# Crystals that contain oxygen: density and maximum zone-centre phonon frequency without LO shift

This table lists 10 crystals that contain oxygen with their density and maximum zone-centre phonon frequency without LO shift. All values were calculated with MACE-MPA-0 in MACE 0.3.16.

```
crystal     structure  density (g/cm³)  max. phonon at Γ, no LO shift (cm⁻¹)
CaZnO2           C2/m              4.7                                   477
Ti6NO2          P-31m              5.0                                   486
MgZn4CoO6        P3m1              4.9                                   525
CdCu2SnO4        C2/m              5.9                                   586
YInCu2O4         C2/m              5.4                                   623
SrZrNbPbO6        I-4              6.7                                   635
LuGa2InO6       P-3m1              7.2                                   663
CrInO3         Pna2_1              6.4                                   673
HfGeO4          I-4m2              6.9                                   698
La2TiAl3O9       Cmmm              5.7                                   783
```

A higher maximum zone-centre phonon frequency without LO shift usually goes with a higher density in this table, with some exceptions. Against this tendency, La2TiAl3O9 has a higher maximum zone-centre phonon frequency without LO shift than SrZrNbPbO6 (783 cm⁻¹ against 635 cm⁻¹) but a lower density (5.7 g/cm³ against 6.7 g/cm³). Similar maximum zone-centre phonon frequency without LO shift (623 cm⁻¹ for YInCu2O4, 635 cm⁻¹ for SrZrNbPbO6) goes here with a clearly different density (5.4 g/cm³ and 6.7 g/cm³).